## Mean nearest-neighbour distance and density in crystals of space group C2/c, computed values

Below are 16 crystals of space group C2/c. We calculated their mean nearest-neighbour distance and density with PET-MAD-S 1.6, using UPET 0.3.1. The mean atomic mass does not come from the calculations. You can get it from the formula alone.

```
crystal	mean nearest-neighbour distance (Å)	density (g/cm³)	mean atomic mass (u)
Ta2VC3	2.1323	11.870	75
BiO2	2.1132	9.366	80
AlHgW2O8	1.8848	8.628	60
Cu6Sn5	2.5912	8.328	89
GaCuW2O8	1.8745	8.104	52
AlAgW2O8	1.8720	7.788	53
SbO2	2.0010	6.611	51
Zn2As3I	2.5043	5.643	80
YNbO4	1.9528	5.521	41
TiGa2O5	1.9111	5.480	33
SbSe2	2.6387	5.386	93
LiNbSe3	2.5709	5.103	67
Ge2SnO6	1.7714	5.023	40
YScAlN3	2.1321	4.822	34
TiSi2O6	1.6427	3.162	22
NaVO3	1.8089	2.930	24
```

The mean nearest-neighbour distance is largest for SbSe2 (2.6387 Å) and smallest for TiSi2O6 (1.6427 Å). Crystals with a higher mean atomic mass tend to have a larger mean nearest-neighbour distance as well. Compare AlHgW2O8 (mean atomic mass 60 u, mean nearest-neighbour distance 1.8848 Å) with YScAlN3 (mean atomic mass 34 u, mean nearest-neighbour distance 2.1321 Å). AlHgW2O8 has the higher mean atomic mass, yet the smaller mean nearest-neighbour distance.